### Calculated formation energy and mean nearest-neighbour distance of crystals that contain lanthanum

In this table you will find 10 crystals that contain lanthanum. I computed their formation energy and mean nearest-neighbour distance with MACE-MPA-0, running MACE 0.3.16.

| crystal | formation energy (eV/atom) | mean nearest-neighbour distance (Å) |
|---|---|---|
| LaTiGe (P4/nmm) | -0.64 | 2.85 |
| KLaSi4 (Pmmm) | -0.21 | 2.67 |
| LaMo6Se8 (R-3) | -0.76 | 2.58 |
| LaNi2As2 (P4/nmm) | -0.87 | 2.57 |
| LaTiSeO2 (P4/mmm) | -2.41 | 2.28 |
| La2Hf2O7 (Fd-3m) | -3.77 | 2.16 |
| La3AgAu2O6 (C2/m) | -2.36 | 2.14 |
| LaTi2BiO6 (R32) | -2.77 | 2.11 |
| La2MgTiO6 (R-3) | -3.42 | 2.07 |
| La4Zr2SiO12 (R-3) | -3.44 | 2.05 |

If I compare two crystals from the table, the one with the higher formation energy more often than not has the larger mean nearest-neighbour distance. I would point to LaTi2BiO6 and La2Hf2O7 as a case that goes against this. Although LaTi2BiO6 has the higher formation energy (-2.77 eV/atom, compared with -3.77 eV/atom), its mean nearest-neighbour distance (2.11 Å) is smaller than that of La2Hf2O7 (2.16 Å). Of the crystals in the table, LaTiGe has the largest mean nearest-neighbour distance (2.85 Å) and La4Zr2SiO12 the smallest (2.05 Å). Whether all of these crystals can actually be made is not something these calculations reveal, and some are known only on paper.